Data: maximum atomic spin moment and density of states near the Fermi level of 12 films that contain iron, each value calculated in FLEUR with PW91. The geometries come from an earlier relaxation with PBE.

```
crystal	crystal structure	film	max. spin moment of an atom (μB)	DOS within 0.2 eV of the Fermi level (states/eV per atom)
Fe4Ni3Ru2(10-10)	–	10 Å, Ru at the surface	2.61	1.26
Fe3Pt(111)	–	9 Å, Fe at the surface	2.87	1.22
FeCo2(0001)	CdI2 type	18.5 Å	2.52	1.19
FeRu4(10-10)	–	12 Å, Fe at the surface	2.67	1.18
Mn3Fe3Pt2(111)	–	9 Å, Mn at the surface	3.50	1.13
Mn2Fe4Ni3(10-10)	–	10 Å, Mn at the surface	3.62	1.10
Fe2Ni(001)	I4/mmm	11.1 Å	2.80	0.94
Fe3Co2(0001)	–	8 Å, Co at the surface	2.64	0.88
FeNi(110)	–	9 Å, Fe at the surface	2.94	0.85
Al2Fe3Ni5(110)	–	9 Å, Al at the surface	2.61	0.79
Fe2Co(001)	Fmmm	12.1 Å	2.71	0.79
AlFeRh2(110)	–	8 Å, Fe at the surface	3.22	0.66
```

- The density of states near the Fermi level ranges from 0.66 states/eV per atom for AlFeRh2(110) to 1.26 states/eV per atom for Fe4Ni3Ru2(10-10).
- The density of states near the Fermi level does not follow the maximum atomic spin moment in any evident way in this table.
- FeRu4(10-10) and Fe2Co(001) have nearly the same maximum atomic spin moment (2.67 μB and 2.71 μB) but clearly different values of density of states near the Fermi level (1.18 states/eV per atom and 0.79 states/eV per atom).